The table below lists net spin moment per atom, density of states near the Fermi level and work function for 9 films with (11-20) faces, all calculated with PBE in SIESTA 5.4.2. Structures come from an earlier relaxation with PBEsol.

| crystal | crystal structure | film | net moment per atom (μB) | DOS within 0.2 eV of the Fermi level (states/eV per atom) | work function (eV) |
|---|---|---|---|---|---|
| NiCu3(11-20) | R-3m | 3.7 Å | 0.13 | 0.60 | 4.29 |
| Sc2V(11-20) | P-6m2 | 11.7 Å | 0.52 | 1.05 | 3.04 |
| TaCo2Cu(11-20) | P3m1 | 8.0 Å | 0.62 | 1.14 | 3.93 |
| CoAg(11-20) | WC type | 6.7 Å | 0.86 | 1.13 | 4.07 |
| CoCu(11-20) | WC type | 3.7 Å | 0.88 | 1.02 | 4.18 |
| CoRh(11-20) | WC type | 9.2 Å | 1.33 | 1.26 | 4.14 |
| MnSb(11-20) | NiAs type | 4.0 Å | 1.49 | 0.61 | 4.37 |
| FeNi(11-20) | R-3m | 3.7 Å | 1.78 | 1.20 | 3.79 |
| Cr3Te2Se(11-20) | P-6m2 | 7.6 Å | 2.00 | 0.35 | 4.21 |

MnSb(11-20) comes out with the largest work function, 4.37 eV. The smallest work function belongs to Sc2V(11-20), at 3.04 eV. Roughly speaking, work function runs against density of states near the Fermi level: a higher density of states near the Fermi level mostly goes with a smaller work function. CoRh(11-20) and Sc2V(11-20) don't fit this. The density of states near the Fermi level of CoRh(11-20) is higher (1.26 states/eV per atom vs. 1.05 states/eV per atom), but its work function of 4.14 eV is larger than the 3.04 eV of Sc2V(11-20).